# Films with (100) faces: minimum direct gap and mean nearest-neighbour distance

The table lists minimum direct gap and mean nearest-neighbour distance for 19 films with (100) faces, all calculated with r2SCAN in the unnamed plane-wave code.

```
crystal         crystal structure    film  minimum direct gap (eV)  mean nearest-neighbour distance (Å)
PbSbS2Br(100)                C2/m  20.5 Å                     0.91                                 2.67
Cd3SeS2(100)                 Imm2  10.4 Å                     1.87                                 2.52
Ga5Sb3As2(100)               Imm2   8.4 Å                     1.04                                 2.52
AgSbS(100)                   Pnma  18.5 Å                     0.72                                 2.46
SrBiClO2(100)                Cmcm  11.4 Å                     2.08                                 2.37
Al4GaP5(100)                 Imm2   5.8 Å                     0.87                                 2.34
In2BAs3(100)                 Imm2   9.8 Å                     1.13                                 2.26
MgZn4S5(100)                 Imm2   3.8 Å                     3.50                                 2.26
Ba2ZrO4(100)               I4/mmm  10.4 Å                     3.30                                 2.24
ZnP2(100)                  Pna2_1   9.2 Å                     1.87                                 2.23
GaAg2BS4(100)                 I-4  11.0 Å                     1.61                                 2.12
PbO2(100)                    Pbcn   7.6 Å                     0.79                                 2.11
ZrHfO4(100)                  P2_1   5.1 Å                     4.06                                 2.00
LaTaO4(100)                 I-4m2   6.0 Å                     2.71                                 2.00
TiO2(100)                    Pbcn   9.1 Å                     2.85                                 1.84
SnSiO4(100)               P-42_1m  11.3 Å                     2.78                                 1.76
TiSiO4(100)                  Cmmm   6.3 Å                     3.89                                 1.75
SiO2(100)                  rutile   6.4 Å                     5.61                                 1.72
CO2(100)                 P4_12_12  10.2 Å                     5.91                                 1.31
```

With 2.67 Å, PbSbS2Br(100) has the largest mean nearest-neighbour distance in the table, while CO2(100) has the smallest, 1.31 Å. In most cases, the minimum direct gap is smaller where the mean nearest-neighbour distance is larger. Against the trend, the minimum direct gap of SrBiClO2(100) (2.08 eV) is larger than that of PbO2(100) (0.79 eV), even though the mean nearest-neighbour distance of SrBiClO2(100) is larger, 2.37 Å against 2.11 Å. In MgZn4S5(100) versus LaTaO4(100) the tendency breaks down too. Although MgZn4S5(100) has the larger mean nearest-neighbour distance, at 2.26 Å against 2.00 Å, the minimum direct gap of MgZn4S5(100) (3.50 eV) is larger than that of LaTaO4(100) (2.71 eV). With a mean nearest-neighbour distance of 2.26 Å and 2.24 Å, In2BAs3(100) and Ba2ZrO4(100) are close, but their minimum direct gap differs clearly, 1.13 eV against 3.30 eV.